We look at 11 crystals of three elements in this table. The density of states near the Fermi level and Fermi velocity were calculated with LDA, using FLEUR. The geometry of each crystal was relaxed earlier, using PBE.

```
crystal,structure,DOS within 0.2 eV of the Fermi level (states/eV per atom),mean Fermi velocity (×10⁵ m/s)
Mn2FeSi,Heusler,0.9,2.07
Hg2BiBr,R-3m,0.5,5.61
ScTaH2,Pmmm,0.4,3.27
CoNi2Cu,P4mm,1.1,2.50
Al2CoCu,P4/mmm,0.5,4.26
AlNiCu2,P2/m,0.4,5.41
TiNbN2,P3m1,0.7,2.85
TaGe2B,R3m,0.8,5.12
ZrAlN2,P-3m1,0.2,6.94
NbMnRu2,Heusler,0.8,3.35
CoNiPd,P3m1,1.3,2.88
```

The density of states near the Fermi level spans a range from 0.2 states/eV per atom for ZrAlN2 to 1.3 states/eV per atom for CoNiPd. Compare the density of states near the Fermi level with the Fermi velocity. On the whole, a higher density of states near the Fermi level comes with a lower Fermi velocity.

The tendency does not always hold. For TaGe2B the density of states near the Fermi level is 0.8 states/eV per atom, for ScTaH2 it is 0.4 states/eV per atom. The Fermi velocity of TaGe2B is 5.12 ×10⁵ m/s, which is higher than the 3.27 ×10⁵ m/s of ScTaH2. The mean density of states near the Fermi level is 0.4 states/eV per atom for the 3 crystals that contain aluminium. It is 0.8 states/eV per atom for all the others.